Table of density, volume per atom and formation energy for crystals that contain silicon

I ran r2SCAN calculations in the unnamed plane-wave code for 9 crystals that contain silicon, and the table gives their density, volume per atom and formation energy. Mean atomic masses are taken from the formulas and are not calculated results.

| crystal | structure | density (g/cm³) | volume per atom (Å³) | formation energy (eV/atom) | mean atomic mass (u) |
|---|---|---|---|---|---|
| LaCdNiSi | Cmmm | 6.85 | 20.5 | -0.5177 | 84.5 |
| PdPt3Si8 | C2/m | 7.95 | 15.9 | -0.3582 | 76.4 |
| Ni6Pt2Si7Ge | Pm | 8.14 | 12.9 | -0.4925 | 63.2 |
| CoNiIrRuSi8 | Pmm2 | 6.35 | 13.8 | -0.4046 | 53.0 |
| SiGe | Pmma | 3.92 | 21.4 | 0.0104 | 50.4 |
| Ni8Si7Ge | Pm | 6.35 | 12.1 | -0.4434 | 46.2 |
| ZrNbSi8Ge2 | Amm2 | 4.40 | 17.4 | 0.0858 | 46.2 |
| HfSiO4 | P6_3mc | 3.26 | 22.9 | -3.2302 | 45.1 |
| VSi | Pnma | 5.06 | 13.0 | -0.4219 | 39.5 |

I see no clear connection between the formation energy and the density of these crystals.